The table below holds the density of states near the Fermi level and formation energy of 8 crystals that contain platinum. All values were calculated with r2SCAN in GPAW.

| crystal | structure | DOS within 0.2 eV of the Fermi level (states/eV per atom) | formation energy (eV/atom) |
|---|---|---|---|
| Ag4Pt | Im-3m | 0.238 | 0.3969 |
| PtGe2 | P6/mmm | 0.668 | 0.3876 |
| Ag2Pt3 | C2/m | 0.738 | 0.0167 |
| InPtRuSb | Cm | 0.417 | −0.2673 |
| Co3PtSi4 | R3 | 0.426 | −0.3828 |
| MnPtGe | P4_2/mmc | 0.363 | −0.4170 |
| Pt2SiGe | Pmma | 0.168 | −0.4714 |
| SrPt2BiP | I4mm | 0.474 | −0.6616 |

Of the crystals listed, Ag2Pt3 has the highest density of states near the Fermi level, at 0.738 states/eV per atom, and Pt2SiGe the lowest density of states near the Fermi level, at 0.168 states/eV per atom. The values of formation energy and density of states near the Fermi level in the table appear unrelated.